**Formation energy and minimum direct gap across a set of crystals that contain gallium**

Here we look at 18 crystals that contain gallium. For each one, the formation energy and minimum direct gap were computed with AM05, using SIESTA 5.4.2, and the results are collected in the table.

```
crystal             formation energy (eV/atom)  minimum direct gap (eV)
AlGaO3 (R3c)                             −2.44                    3.797
ScGaO3 (R3c)                             −2.69                    3.786
Ga2BN3 (R3)                              −0.70                    2.611
Sc2GaInO6 (P-3m1)                        −2.53                    2.061
NbGaO4 (I-4m2)                           −2.35                    1.988
Y2Ga3N5 (R-3m)                           −0.83                    1.608
Ga5AsP4 (Cm)                             −0.39                    1.546
AlGa2AsP2 (P3m1)                         −0.40                    1.479
AlGa4As2P3 (R3m)                         −0.39                    1.245
Ga2AsP (Cm)                              −0.37                    1.060
GaInCu2O4 (P-3m1)                        −1.19                    0.891
Ga3In5Se8 (C2)                           −0.45                    0.799
Ga4InAs2P3 (R3m)                         −0.33                    0.732
BaGa2Te4 (Cccm)                          −0.81                    0.656
GaSb2AsP2 (Cm)                            0.10                    0.516
AlGaSbAs (P3m1)                          −0.23                    0.373
AlGaIn2As4 (P-42m)                       −0.30                    0.247
GaIn2AsP2 (Cm)                           −0.23                    0.153
```

Of all the crystals listed, AlGaO3 has the largest minimum direct gap and GaIn2AsP2 the smallest minimum direct gap, with 3.797 eV and 0.153 eV. A crystal with a larger minimum direct gap will, more often than not, have a lower formation energy. Not every pair follows this rule. Ga5AsP4 has a larger minimum direct gap than BaGa2Te4 (1.546 eV against 0.656 eV), yet its formation energy is higher: −0.39 eV/atom against −0.81 eV/atom. If we take only the crystals that contain oxygen, there are 5 of them, and their mean minimum direct gap is 2.505 eV. The remaining ones come to 1.002 eV.